# Calculated distance to the site's neighbours and maximum gap near the Fermi level for a set of point defects in crystals that contain selenium

Here we give the distance to the site's neighbours and maximum gap near the Fermi level for 14 point defects in crystals that contain selenium. These are calculated values, obtained with PBE in GPAW.

```
crystal   crystal structure                                           defect  mean distance to neighbours (Å)  max. gap near the Fermi level (eV)
RbLuSe2                R-3m                       Ba-doped, cell of 28 atoms                           3.3423                               1.845
Bi2Se3                    –                                  16.7% Cl, sheet                           3.1618                               0.575
PbSe              rock salt                       Bi-doped, cell of 32 atoms                           3.0335                               0.246
Cd2SeS                 P3m1                                           25% Sb                           2.8909                               0.239
WSe2                      –                Bi-doped, sheet, cell of 36 atoms                           2.8829                               1.317
GaInTeSe                  –                                  11.1% Cd, sheet                           2.7795                               0.452
As2Se3                    –                Sb-doped, sheet, cell of 30 atoms                           2.7491                               0.687
Li4SeS                 R-3m                                           25% As                           2.6071                               1.937
Ge2SeS                    –                                     25% P, sheet                           2.5060                               0.878
GaTlSeS                   –                                  11.1% As, sheet                           2.4930                               0.639
GeSe                      –                 P-doped, sheet, cell of 36 atoms                           2.4709                               0.872
GaSe                      –                                  5.56% As, sheet                           2.4438                               1.240
GeSe2                     –                                  8.33% Al, sheet                           2.4310                               0.604
Ga2CdSe4                 C2  25% Si, +1.5% biaxial strain in the (110) plane                           2.3874                               1.193
```

Of all the crystals in the table, Ba-doped RbLuSe2 has the largest distance to the site's neighbours (3.3423 Å) and Ga2CdSe4 with 25% Si has the smallest distance to the site's neighbours (2.3874 Å). We see no consistent pattern linking maximum gap near the Fermi level to distance to the site's neighbours among these crystals. Among the crystals that contain germanium, 3 in number, the mean distance to the site's neighbours is 2.4693 Å, against 2.7974 Å among the others.